# Work function and density of states near the Fermi level across films that contain copper

For 13 films that contain copper, we calculated the work function and density of states near the Fermi level. The calculations used PBE and were carried out in VASP. These calculations start from structures relaxed with PBEsol.

```
crystal        crystal structure    film  work function (eV)  DOS within 0.2 eV of the Fermi level (states/eV per atom)
CoCuSi2(010)              Pmc2_1  16.9 Å                3.98                                                      0.431
ScInCu2(110)             Heusler   4.5 Å                4.00                                                      0.652
CuSn4(110)                  Ccce  11.1 Å                4.12                                                      0.462
Ti2CuAg(110)                P4mm   6.7 Å                4.24                                                      1.145
NiCu(11-20)                 R-3m   8.7 Å                4.48                                                      1.157
CuAgPdSn(100)             Pmn2_1   9.0 Å                4.52                                                      0.379
Ni2Cu5(100)                 C2/m   8.2 Å                4.59                                                      0.640
AlNiCu2(110)               F-43m   4.0 Å                4.59                                                      0.491
Al2CuRu(110)                Cmme   4.3 Å                4.64                                                      0.509
NbCu(10-10)            NiAs type  13.8 Å                4.64                                                      0.701
AlNi2Cu(110)                Pmm2   8.3 Å                4.75                                                      0.638
CuIr(11-20)              WC type   5.3 Å                5.03                                                      1.004
CuSe2(010)                  Pnnm   6.1 Å                5.14                                                      0.512
```

In this table, the density of states near the Fermi level and the work function show no clear relation. The work function is largest for CuSe2(010) (5.14 eV) and smallest for CoCuSi2(010) (3.98 eV).